Results for crystals of space group P4/mmm: net spin moment per atom, Fermi velocity and degree of spin polarisation near the Fermi level

Calculations were carried out with Quantum ESPRESSO 7.5 at the LDA level for 15 crystals of space group P4/mmm. The net spin moment per atom, Fermi velocity and degree of spin polarisation near the Fermi level obtained are listed below. Prior to these calculations, the structures were relaxed with PBEsol. The mean atomic mass was determined from the formula of each crystal, not from the calculations.

| crystal | net moment per atom (μB) | mean Fermi velocity (×10⁵ m/s) | mean atomic mass (u) | degree of spin polarisation (%) |
|---|---|---|---|---|
| NbCo2Ni | 0.1 | 2.05 | 67 | 13 |
| NiPd | 0.5 | 2.84 | 83 | 72 |
| Co2NiRu | 0.8 | 2.71 | 69 | 4 |
| FePdPt2 | 1.1 | 2.82 | 138 | 41 |
| Co3Ir | 1.1 | 2.92 | 92 | 18 |
| CoPd | 1.1 | 3.30 | 83 | 76 |
| CoNi | 1.2 | 3.37 | 59 | 74 |
| Co3Cu | 1.2 | 2.82 | 60 | 72 |
| FeCoPt2 | 1.4 | 3.76 | 126 | 44 |
| Fe2NiPt | 1.6 | 3.96 | 91 | 24 |
| FeCo2Pd | 1.6 | 3.37 | 70 | 64 |
| FePd | 1.6 | 4.80 | 81 | 57 |
| Fe2CoNi | 1.8 | 3.02 | 57 | 33 |
| Fe2CoPd | 1.8 | 3.55 | 69 | 62 |
| Mn2NiPt | 2.0 | 3.33 | 91 | 10 |

Of all entries, FePd has the highest Fermi velocity and NbCo2Ni the lowest, with 4.80 ×10⁵ m/s and 2.05 ×10⁵ m/s respectively. Where the net spin moment per atom is larger, the Fermi velocity is mostly higher too. Not every pair fits. For Fe2CoNi the net spin moment per atom is 1.8 μB and the Fermi velocity is 3.02 ×10⁵ m/s. For FeCoPt2 they are 1.4 μB and 3.76 ×10⁵ m/s. The Fermi velocity of Fe2CoNi is lower, although its net spin moment per atom is larger. An exception is likewise recorded for Mn2NiPt relative to Fe2NiPt. The larger net spin moment per atom belongs to Mn2NiPt, at 2.0 μB against 1.6 μB, yet a Fermi velocity of 3.33 ×10⁵ m/s is obtained for Mn2NiPt, which is lower than the 3.96 ×10⁵ m/s of Fe2NiPt. Averaged over the 7 crystals that contain iron, the Fermi velocity is 3.61 ×10⁵ m/s. For the remaining crystals, the average is 2.92 ×10⁵ m/s.